Computed substitution energy and maximum gap near the Fermi level for point defects in crystals that contain niobium

We ran PBE calculations in Quantum ESPRESSO 7.5 for 14 point defects in crystals that contain niobium. The table shows the resulting substitution energy and maximum gap near the Fermi level.

| crystal | crystal structure | defect | substitution energy (eV) | max. gap near the Fermi level (eV) |
|---|---|---|---|---|
| NbN | I4_1md | S-doped, cell of 36 atoms | 2.2 | 0.269 |
| TaNbO5 | Pmn2_1 | P-doped, cell of 28 atoms | 6.2 | 0.298 |
| KNbSe2 | P6_3/mmc | Br-doped, −2% biaxial strain in the (0001) plane, cell of 32 atoms | 1.4 | 0.524 |
| K2NbBiO6 | Fm-3m | Ta-doped, cell of 40 atoms | -0.6 | 0.923 |
| NbBiO4 | P2/c | Mo-doped, cell of 24 atoms | 3.0 | 1.382 |
| Li2NbBiO6 | R3 | Ti-doped, cell of 40 atoms | 1.5 | 1.423 |
| Nb3Ga3N8 | Pm | Sn-doped, cell of 28 atoms | 1.6 | 1.553 |
| K2TaNbO6 | R3m | Zr-doped, cell of 40 atoms | 0.2 | 2.326 |
| Li16Nb2N8O | R-3 | S-doped, cell of 27 atoms | 0.9 | 2.518 |
| ScNbSi2O8 | I-4m2 | In-doped, cell of 36 atoms | 7.5 | 2.698 |
| NaLiNb2O6 | R3 | Ti-doped, cell of 40 atoms | 1.7 | 3.034 |
| Ba3SrNb2O9 | P-3m1 | Ta-doped, cell of 30 atoms | -0.6 | 3.038 |
| Li2TaNbO6 | R3 | Ti-doped, cell of 40 atoms | 2.4 | 3.372 |
| LiNbO3 | R3c | Na-doped, cell of 40 atoms | 0.7 | 3.465 |

There is no clear trend between substitution energy and maximum gap near the Fermi level among these crystals. The largest maximum gap near the Fermi level is found for Na-doped LiNbO3 (3.465 eV), the smallest maximum gap near the Fermi level for S-doped NbN (0.269 eV). The mean maximum gap near the Fermi level is 2.225 eV for the 11 crystals that contain oxygen and 0.782 eV for the rest.

Each defect is neutral. The energies assume atoms are exchanged with the pure elements.